### Table of mean nearest-neighbour distance, density and lattice parameter c for crystals of space group Pmn2_1 that contain nitrogen

Calculated with PET-MAD-S 1.6 in UPET: mean nearest-neighbour distance, density and lattice parameter c for 9 crystals of space group Pmn2_1 that contain nitrogen. The mean atomic mass column comes from the formula, not from the calculations.

```
crystal    mean nearest-neighbour distance (Å)  density (g/cm³)  mean atomic mass (u)   c (Å)
In2SbN                                  2.3437              6.6                  91.4  5.7483
Li2AlAgN2                               1.9883              4.6                  29.5  4.8015
GaBAsN                                  1.7897              5.6                  42.4  5.4396
Al2AsN                                  2.0342              3.8                  35.7  4.8497
Hf3MoN4                                 2.2432             12.6                  85.9  5.1940
InAlN2                                  1.9473              5.5                  42.5  5.2752
Li2AlCuN2                               1.9446              3.9                  22.1  4.7179
Nb4CN3                                  2.2013              8.1                  53.2  5.2082
NbWCN                                   2.1903             11.7                  75.7  5.1199
```

A larger lattice parameter c generally goes with a higher mean atomic mass here, though not in every case. Compare GaBAsN and Hf3MoN4. GaBAsN has a larger lattice parameter c (5.4396 Å vs 5.1940 Å), but its mean atomic mass is lower: 42.4 u vs 85.9 u. Lattice parameter c averages 4.9111 Å over the 4 crystals that contain aluminium and 5.3420 Å over the remaining ones. With lattice parameter c at 5.1940 Å for Hf3MoN4 and 5.2082 Å for Nb4CN3, mean atomic mass still separates them: 85.9 u and 53.2 u.